A computational survey of mean nearest-neighbour distance, formation energy and density in crystals of space group P3m1

The following table summarizes calculated mean nearest-neighbour distance, formation energy and density for 6 crystals of space group P3m1. The calculations employed r2SCAN as implemented in VASP 6.6.1.

| crystal | mean nearest-neighbour distance (Å) | formation energy (eV/atom) | density (g/cm³) |
|---|---|---|---|
| GaInBN3 | 1.78 | -0.179 | 6.02 |
| Si5Ge5C2 | 2.18 | 0.394 | 4.05 |
| Ge7C | 2.28 | 0.354 | 5.37 |
| Mg2Hg4Se3S3 | 2.56 | -0.629 | 6.13 |
| Mg3SiSe | 2.64 | -0.424 | 2.70 |
| NaAgBr2 | 2.92 | -1.217 | 4.80 |

Crystals with a higher formation energy tend to have a smaller mean nearest-neighbour distance. A counterexample is given by Si5Ge5C2 and GaInBN3. With a formation energy of 0.394 eV/atom, Si5Ge5C2 exceeds GaInBN3 (-0.179 eV/atom) in this respect, but its mean nearest-neighbour distance, 2.18 Å, is larger than the 1.78 Å found for GaInBN3. The largest mean nearest-neighbour distance in the table, 2.92 Å, belongs to NaAgBr2, and the smallest, 1.78 Å, to GaInBN3.